# Crystals that contain carbon: minimum direct gap and effective hole mass

The table lists the minimum direct gap and effective hole mass of 6 crystals that contain carbon, calculated with PBE+D3(BJ) in SIESTA 5.4.2.

```
crystal    structure  minimum direct gap (eV)  hole mass (mₑ)
Ga2CS           P3m1                    1.324             0.3
SiSnC2          P3m1                    2.162             0.5
SiSnC2        P6_3mc                    2.411             0.5
Si3SnC4         Pmm2                    1.219             0.6
Si3PbC4         Pmm2                    1.100             0.6
Na2Zn2SeC       P4mm                    0.868             1.0
```

The largest minimum direct gap belongs to SiSnC2 (P6_3mc) at 2.411 eV, the smallest minimum direct gap to Na2Zn2SeC at 0.868 eV. Where the effective hole mass is larger, the minimum direct gap is usually smaller.

Compare SiSnC2 (P6_3mc) and Ga2CS: the effective hole mass of SiSnC2 (P6_3mc) is larger (0.5 mₑ against 0.3 mₑ), but its minimum direct gap is larger (2.411 eV against 1.324 eV). The 3 crystals that contain tin have a mean minimum direct gap of 1.931 eV, the others one of 1.097 eV.